### Computed values of electron affinity and minimum direct gap: films with (100) faces

This table contains calculated electron affinity and minimum direct gap for 10 films with (100) faces. Method: HSE03. Program: VASP 6.6.1. The calculations used structures previously relaxed with r2SCAN.

| crystal | crystal structure | film | electron affinity (eV) | minimum direct gap (eV) |
|---|---|---|---|---|
| Sc3InN4(100) | I4/mmm | 11.3 Å | 2.30 | 2.09 |
| Sc5InN6(100) | C2/m | 9.6 Å | 2.41 | 1.53 |
| Sn4PbSe5(100) | I4/mmm | 8.5 Å | 3.58 | 1.16 |
| GaIn2SbAs2(100) | Imm2 | 8.6 Å | 3.69 | 1.44 |
| Cd5Te4Se(100) | I-4m2 | 9.1 Å | 3.82 | 1.91 |
| Ga3Sb2As(100) | I-4m2 | 8.5 Å | 3.88 | 0.97 |
| Al2Ga3As5(100) | I-4m2 | 8.0 Å | 3.89 | 1.99 |
| In5Sb3P2(100) | Imm2 | 6.6 Å | 4.36 | 0.93 |
| Zn2AgBO4(100) | I-42m | 4.7 Å | 4.74 | 2.29 |
| ZrHfTi2O8(100) | Imm2 | 10.1 Å | 4.94 | 3.00 |

The largest electron affinity in the table belongs to ZrHfTi2O8(100) (4.94 eV), the smallest electron affinity to Sc3InN4(100) (2.30 eV). Between minimum direct gap and electron affinity there is no evident correlation here.